For 6 crystals of space group Aea2, the table lists density and volume per atom. These are calculated values, obtained with MACE-MPA-0 in MACE. The mean atomic mass isn't a calculated result, of course: it follows directly from the formula.

| crystal | mean atomic mass (u) | density (g/cm³) | volume per atom (Å³) |
|---|---|---|---|
| Si2CN4 | 17.7 | 2.16 | 13.6 |
| SrS3 | 46.0 | 2.91 | 26.3 |
| AuSn2Sb2 | 135.6 | 8.48 | 26.5 |
| In2AuSb2 | 134.0 | 8.49 | 26.2 |
| In2AuSn2 | 132.8 | 8.55 | 25.8 |
| AuBi2Sb2 | 171.7 | 9.90 | 28.8 |

Broadly, the larger the volume per atom, the higher the mean atomic mass, though the rule is not strict. Take SrS3 and In2AuSb2, which do not fit: the volume per atom of SrS3 is larger (26.3 Å³, against 26.2 Å³ for In2AuSb2), whilst its mean atomic mass is lower (46.0 u, against 134.0 u). With a volume per atom of 26.3 Å³, SrS3 is very close to In2AuSn2 at 25.8 Å³. Their mean atomic mass is another matter, at 46.0 u and 132.8 u respectively. The 3 crystals that contain antimony have a mean volume per atom of 27.2 Å³, compared with 21.9 Å³ for the rest. Of all the crystals here, AuBi2Sb2 has the largest volume per atom (28.8 Å³) and Si2CN4 the smallest (13.6 Å³).